This brief covers 10 films with (110) faces. Their surface energy and work function, as listed in the table, were calculated with PBE in Quantum ESPRESSO 7.5.

```json
[
  {"crystal": "LaB6(110)", "crystal structure": "Pm-3m", "film": "11.8 Å", "surface energy (J/m²)": 2.8, "work function (eV)": 4.9},
  {"crystal": "ZrN(110)", "crystal structure": "rock salt", "film": "9.8 Å", "surface energy (J/m²)": 2.5, "work function (eV)": 2.8},
  {"crystal": "NbP(110)", "crystal structure": "I4_1md", "film": "8.3 Å", "surface energy (J/m²)": 2.2, "work function (eV)": 3.9},
  {"crystal": "Ti2Cd(110)", "crystal structure": "I4/mmm", "film": "8.1 Å", "surface energy (J/m²)": 1.6, "work function (eV)": 3.8},
  {"crystal": "Al3Rh(110)", "crystal structure": "P4/mmm", "film": "4.0 Å", "surface energy (J/m²)": 1.4, "work function (eV)": 4.4},
  {"crystal": "AgAu(110)", "crystal structure": "P4/mmm", "film": "10.3 Å", "surface energy (J/m²)": 0.9, "work function (eV)": 4.7},
  {"crystal": "LiPd2Sb(110)", "crystal structure": "Heusler", "film": "6.8 Å", "surface energy (J/m²)": 0.7, "work function (eV)": 4.2},
  {"crystal": "LiTiO2(110)", "crystal structure": "P4/mmm", "film": "4.2 Å", "surface energy (J/m²)": 0.7, "work function (eV)": 2.1},
  {"crystal": "Li3Mg2(110)", "crystal structure": "C2/m", "film": "9.1 Å", "surface energy (J/m²)": 0.7, "work function (eV)": 3.2},
  {"crystal": "ZnCuSn(110)", "crystal structure": "Fmmm", "film": "9.1 Å", "surface energy (J/m²)": 0.6, "work function (eV)": 4.3}
]
```

- Among the crystals listed, LaB6(110) has the highest surface energy (2.8 J/m²) and ZnCuSn(110) the lowest (0.6 J/m²).
- Within this set, the surface energy shows no consistent dependence on the work function.
- Of the crystals listed, 3 contain lithium. Their mean surface energy is 0.7 J/m², while that of the others is 1.7 J/m².